### Fermi velocity and density of states near the Fermi level across crystals of two elements

Here are 17 crystals of two elements with their Fermi velocity and density of states near the Fermi level. These values come from PBE calculations run in FLEUR. The crystal structures were relaxed beforehand with PBEsol, not with the method used for these values. The mean atomic mass is listed for reference. It is fixed by the composition, not computed.

```
crystal  structure  mean atomic mass (u)  mean Fermi velocity (×10⁵ m/s)  DOS within 0.2 eV of the Fermi level (states/eV per atom)
ZrNb2       I4/mmm                    92                           3.316                                                        1.5
NiW2      fluorite                   142                           3.930                                                        1.2
VNi2          Immm                    56                           3.523                                                        0.8
CoCu3         C2/m                    62                           3.061                                                        0.8
PtMo          Pmma                   146                           3.806                                                        0.7
TiGa        P4/mmm                    59                           4.250                                                        0.7
TaAl2       I4/mmm                    78                           5.125                                                        0.6
TiB      rock salt                    29                           5.802                                                        0.6
GdGa     CsCl type                   113                           4.166                                                        0.6
Si2Sn       P6/mmm                    58                          11.070                                                        0.5
InS      rock salt                    73                           7.791                                                        0.5
SnN      rock salt                    66                           8.068                                                        0.5
Al2Cd         Immm                    55                          12.539                                                        0.4
SrSi          Cmcm                    58                           3.816                                                        0.4
Al3Pt         Cmmm                    69                           7.648                                                        0.3
NiSi     CsCl type                    43                           7.007                                                        0.3
TiRu     CsCl type                    74                           7.320                                                        0.3
```

On the whole, density of states near the Fermi level and Fermi velocity move in opposite directions here. Where the density of states near the Fermi level is higher, the Fermi velocity is usually lower. TiB and SrSi go against the trend. The density of states near the Fermi level is higher for TiB (0.6 states/eV per atom versus 0.4 states/eV per atom), but the Fermi velocity of TiB (5.802 ×10⁵ m/s) is higher than that of SrSi (3.816 ×10⁵ m/s).